Longitudinal speed of sound, density and mean nearest-neighbour distance for crystals that contain platinum

The table below lists 11 crystals that contain platinum with their longitudinal speed of sound, density and mean nearest-neighbour distance. All values were calculated with LDA in the unnamed code.

```
crystal         structure  longitudinal speed of sound (km/s)  density (g/cm³)  mean nearest-neighbour distance (Å)
Nb2PtIrMo4             Pm                                 5.7           12.878                                2.537
Ti2Pt2SiGe          P-4m2                                 5.3            9.796                                2.520
Cr2Pd3Pt3            Fmmm                                 5.2           15.117                                2.695
VPt3           Cu3Au type                                 5.0           18.617                                2.717
NbPt3          Cu3Au type                                 4.8           18.586                                2.777
CoNiPt4            P4/mmm                                 4.8           18.686                                2.571
CoNiPt4            P4/nmm                                 4.7           18.693                                2.572
PdPt3Se8              R-3                                 4.3            9.713                                2.513
PtGeAs       half-Heusler                                 4.1           10.542                                2.598
PdPt3Te5Se3            R3                                 4.0           10.027                                2.607
PdPt3Te8              R-3                                 3.9           10.160                                2.691
```

Knowing the longitudinal speed of sound of one of these crystals tells you little about its density. The highest longitudinal speed of sound in the table belongs to Nb2PtIrMo4 (5.7 km/s). The lowest longitudinal speed of sound belongs to PdPt3Te8 (3.9 km/s). The mean longitudinal speed of sound is 4.3 km/s for the 4 crystals that contain palladium and 4.9 km/s for all others. Volumes calculated with LDA tend to be slightly smaller than measured, which makes the densities come out slightly too high.